### Density, formation energy and volume per atom of crystals of space group C2 that contain nitrogen

For 14 crystals of space group C2 that contain nitrogen I ran PET-MAD-S 1.6 calculations in UPET to get the density, formation energy and volume per atom. The values are in the table. The mean atomic mass is fixed by the formula, so it is not part of the calculated results.

| crystal | density (g/cm³) | formation energy (eV/atom) | mean atomic mass (u) | volume per atom (Å³) |
|---|---|---|---|---|
| HfNbN2 | 11.0 | -1.568 | 75 | 11.3 |
| Nb2WCN2 | 10.5 | -0.829 | 68 | 10.8 |
| HfTiN2 | 9.9 | -1.941 | 64 | 10.7 |
| Si3Pb3N8 | 7.4 | 0.019 | 58 | 13.0 |
| In4AgAu3I4N4 | 7.4 | 0.097 | 108 | 24.3 |
| Y2ScIn3N6 | 6.9 | -0.997 | 54 | 13.0 |
| Ge3Sn3N8 | 6.2 | 0.067 | 49 | 13.1 |
| Si2Ge3PbN8 | 6.1 | -0.225 | 42 | 11.5 |
| Zr3Ge3N8 | 5.7 | -0.860 | 43 | 12.6 |
| Sc6GaInN8 | 5.2 | -1.661 | 35 | 11.3 |
| Sc3Al2InN6 | 5.1 | -1.506 | 32 | 10.5 |
| ZrSi2Ge3N8 | 5.1 | -0.681 | 34 | 11.2 |
| Sc2B3N5 | 3.6 | -1.355 | 19 | 8.8 |
| Al2B3N5 | 3.5 | -1.220 | 16 | 7.5 |

In4AgAu3I4N4 has the largest volume per atom in the table (24.3 Å³), and Al2B3N5 has the smallest volume per atom (7.5 Å³). The volume per atom and the formation energy tend to rise together in this table, although a few rows break the pattern. Sc6GaInN8 and Al2B3N5 do not fit the trend: volume per atom 11.3 Å³ against 7.5 Å³, yet formation energy -1.661 eV/atom against -1.220 eV/atom, so the formation energy of Sc6GaInN8 is lower. The volume per atom hardly separates Si2Ge3PbN8 from Sc6GaInN8 (11.5 Å³ against 11.3 Å³), while the formation energy does: -0.225 eV/atom against -1.661 eV/atom. The 4 crystals that contain indium have a mean volume per atom of 14.8 Å³, the others one of 11.1 Å³.